Computed mean nearest-neighbour distance, shear modulus and Debye temperature for crystals that contain beryllium

This table gathers mean nearest-neighbour distance, shear modulus and Debye temperature for 15 crystals that contain beryllium. All of them came from PBEsol calculations run in the unnamed code.

```
crystal            mean nearest-neighbour distance (Å)  shear modulus (GPa)  elastic Debye temperature (K)
BeSO4 (I-4)                                     1.5039                 33.2                          525.7
BeAg2SnS4 (I-4)                                 2.2449                 21.5                          260.2
CaBeO4 (P2_1/c)                                 1.6626                 58.0                          657.1
Be3CuS4 (P-43m)                                 2.1163                 25.0                          390.7
BeInN (P2_1/c)                                  1.8771                 51.2                          415.7
BePd (CsCl type)                                2.4228                 71.9                          431.2
Be4CdSe4S (Imm2)                                2.2364                 41.5                          381.3
VBe3O4 (Pm-3m)                                  1.9380                109.0                          889.6
ZnBeS2 (Pmc2_1)                                 2.1537                 46.3                          475.0
BeCu3S4 (P-43m)                                 2.1315                 31.2                          360.1
BeCu2GeTe3Se (P1)                               2.3743                 30.0                          261.4
Be2PtRu (P4/mmm)                                2.3979                114.6                          463.0
BeCu2GeTeSe3 (P1)                               2.3159                 32.9                          290.6
MgBe4Se4S (Imm2)                                2.2312                 39.9                          411.0
Be4CdTe5 (I-4m2)                                2.4737                 31.5                          276.6
```

Crystals with a higher Debye temperature mostly had a higher shear modulus as well. The tendency did not hold for BeSO4 and BeInN. Although BeSO4 had the higher Debye temperature, 525.7 K against 415.7 K, its shear modulus was lower (33.2 GPa against 51.2 GPa). CaBeO4 and Be2PtRu likewise went against the trend. With 657.1 K, CaBeO4 had a higher Debye temperature than Be2PtRu with 463.0 K, while the shear modulus of CaBeO4, 58.0 GPa, was lower than that of Be2PtRu, 114.6 GPa. Among these crystals, VBe3O4 had the highest Debye temperature, at 889.6 K, and BeAg2SnS4 the lowest, at 260.2 K. The 3 crystals that contain oxygen had a mean Debye temperature of 690.8 K, the rest one of 368.1 K.